### Calculated surface energy and minimum direct gap of films with (11-20) faces that contain phosphorus

The table lists surface energy and minimum direct gap for 16 films with (11-20) faces that contain phosphorus, calculated with PBEsol in VASP 6.6.1.

<table>
<tr><th>crystal</th><th>crystal structure</th><th>film</th><th>surface energy (J/m²)</th><th>minimum direct gap (eV)</th></tr>
<tr><td>Ba2TlPCl2(11-20)</td><td>P-6m2</td><td>6.7 Å</td><td>0.433</td><td>0.215</td></tr>
<tr><td>Al4GaAs2P3(11-20)</td><td>R3m</td><td>5.9 Å</td><td>0.932</td><td>0.288</td></tr>
<tr><td>K4ZnAsP(11-20)</td><td>R3m</td><td>8.5 Å</td><td>0.330</td><td>0.327</td></tr>
<tr><td>AlGa2P3(11-20)</td><td>P3m1</td><td>5.8 Å</td><td>0.973</td><td>0.573</td></tr>
<tr><td>ZnSiP2(11-20)</td><td>R3m</td><td>7.6 Å</td><td>0.681</td><td>0.847</td></tr>
<tr><td>Al2InBP4(11-20)</td><td>P3m1</td><td>9.4 Å</td><td>0.394</td><td>0.891</td></tr>
<tr><td>Ga4SbAsP2(11-20)</td><td>R3m</td><td>8.0 Å</td><td>0.609</td><td>1.308</td></tr>
<tr><td>Ga2SbP(11-20)</td><td>P3m1</td><td>8.1 Å</td><td>0.448</td><td>1.314</td></tr>
<tr><td>Ga3AsP2(11-20)</td><td>P3m1</td><td>7.8 Å</td><td>0.780</td><td>1.470</td></tr>
<tr><td>Al3In2P5(11-20)</td><td>R3m</td><td>8.0 Å</td><td>0.789</td><td>1.538</td></tr>
<tr><td>Al4GaSb3P2(11-20)</td><td>R3m</td><td>4.2 Å</td><td>0.520</td><td>1.576</td></tr>
<tr><td>Al2GaInP4(11-20)</td><td>R3m</td><td>7.9 Å</td><td>0.825</td><td>1.586</td></tr>
<tr><td>AlBPN(11-20)</td><td>P3m1</td><td>7.9 Å</td><td>1.433</td><td>1.695</td></tr>
<tr><td>AlIn2AsP2(11-20)</td><td>P3m1</td><td>4.1 Å</td><td>0.553</td><td>1.956</td></tr>
<tr><td>ZnAlPS(11-20)</td><td>R3m</td><td>9.6 Å</td><td>0.754</td><td>1.968</td></tr>
<tr><td>Al2In3P5(11-20)</td><td>R3m</td><td>4.0 Å</td><td>0.622</td><td>2.076</td></tr>
</table>

Of all entries, Al2In3P5(11-20) shows the largest minimum direct gap (2.076 eV) and Ba2TlPCl2(11-20) the smallest (0.215 eV). Sorting the entries by surface energy does not produce any clear trend in minimum direct gap. Averaged over the 5 entries that contain indium, the minimum direct gap is 1.609 eV, compared with 1.053 eV for the rest.